Calculations with PBE in the unnamed code gave the density of states near the Fermi level and density of the 17 crystals of space group P-6m2 that contain germanium shown below. Unlike the other columns, the mean atomic mass requires no calculation, only the formula.

\begin{tabular}{lrrr}
\hline
crystal & DOS within 0.2 eV of the Fermi level (states/eV per atom) & mean atomic mass (u) & density (g/cm³) \\
\hline
Pt4SiGe & 0.442 & 146.84 & 15.636 \\
Ir4SiGe & 0.511 & 144.93 & 16.813 \\
Pd2Pt2SiGe & 0.600 & 117.29 & 12.955 \\
Pd2Ir2SiGe & 0.532 & 116.33 & 13.369 \\
Ge2PbC & 0.141 & 91.12 & 6.965 \\
Pd4SiGe & 0.510 & 87.73 & 9.790 \\
Ru4SiGe & 1.292 & 84.17 & 10.098 \\
Co4PtGe & 1.198 & 83.91 & 11.157 \\
Ni2Pd2SiGe & 0.596 & 71.82 & 8.923 \\
Co3Ge2 & 0.902 & 64.41 & 8.215 \\
Cr3Co3Ge2 & 1.159 & 59.76 & 8.506 \\
TiCo4Ge & 1.050 & 59.37 & 8.360 \\
Cr3Fe3Ge2 & 0.848 & 58.60 & 8.055 \\
Mn3Cr3Ge2 & 0.796 & 58.26 & 7.958 \\
Ge3C & 0.257 & 57.48 & 5.292 \\
Co4SiGe & 1.008 & 56.07 & 8.370 \\
Ni4SiGe & 0.606 & 55.91 & 8.084 \\
\hline
\end{tabular}

No crystal in the table exceeds the density of Ir4SiGe, which is 16.813 g/cm³. None falls below that of Ge3C, which is 5.292 g/cm³. Crystals with a higher density tend to have a higher mean atomic mass as well. Cr3Co3Ge2 and Ge2PbC depart from this. Cr3Co3Ge2 has the higher density (8.506 g/cm³ against 6.965 g/cm³), yet its mean atomic mass is lower (59.76 u against 91.12 u). With a volume per atom of 21.724 Å³ against 11.665 Å³ for Cr3Co3Ge2, Ge2PbC is the less dense of the two. Its heavier atoms do not offset this. Density is the ratio of mean atomic mass to volume per atom. The series Ni4SiGe 8.084 g/cm³, Pd4SiGe 9.790 g/cm³, Pt4SiGe 15.636 g/cm³ shows a steady rise in density down the group. The 3 crystals that contain platinum have a mean density of 13.249 g/cm³, against 9.200 g/cm³ for the others. Densities calculated with PBE are usually slightly low, because the volumes come out slightly larger than measured.